Fluorine-doped crystals, calculated change in volume per atom and substitution energy

The table below lists the change in volume per atom and substitution energy of 12 fluorine-doped crystals, calculated with SevenNet-l3i5 in SevenNet.

| crystal | crystal structure | defect | change in volume (%) | substitution energy (eV) |
|---|---|---|---|---|
| Li4SiO4 | P-1 | F-doped, cell of 36 atoms | 2.0 | 1.039 |
| Al4CO4 | Cmc2_1 | F-doped, cell of 36 atoms | 0.8 | 0.932 |
| YScO3 | R32 | F-doped, cell of 30 atoms | 1.7 | 0.565 |
| Sr2TaGaO6 | I4/m | F-doped, cell of 30 atoms | 1.2 | 0.299 |
| AlInO3 | P6_3/mmc | F-doped, cell of 30 atoms | 1.2 | 0.260 |
| Ti8N5 | P-4m2 | F-doped, cell of 26 atoms | 0.4 | 0.257 |
| Ba2ZrHfO6 | P4/mmm | F-doped, cell of 30 atoms | 0.7 | -0.009 |
| LiTaO3 | Cmcm | F-doped, cell of 30 atoms | 1.4 | -0.234 |
| TaNbO5 | P2_1/m | F-doped, cell of 28 atoms | 0.6 | -0.246 |
| Mg3Zn2CdO6 | P3m1 | F-doped, cell of 36 atoms | 1.8 | -0.392 |
| Ba2ZrTiO6 | P4mm | F-doped, cell of 40 atoms | -0.1 | -0.905 |
| K2TaBiO6 | Fm-3m | F-doped, cell of 30 atoms | 2.9 | -2.110 |

No clear tendency links the substitution energy to the change in volume per atom in this table. If we take only the 4 crystals that contain tantalum, the mean substitution energy is -0.573 eV, compared with 0.218 eV for the remaining ones. The defects are neutral, and their energies are for atoms exchanged with the pure elements.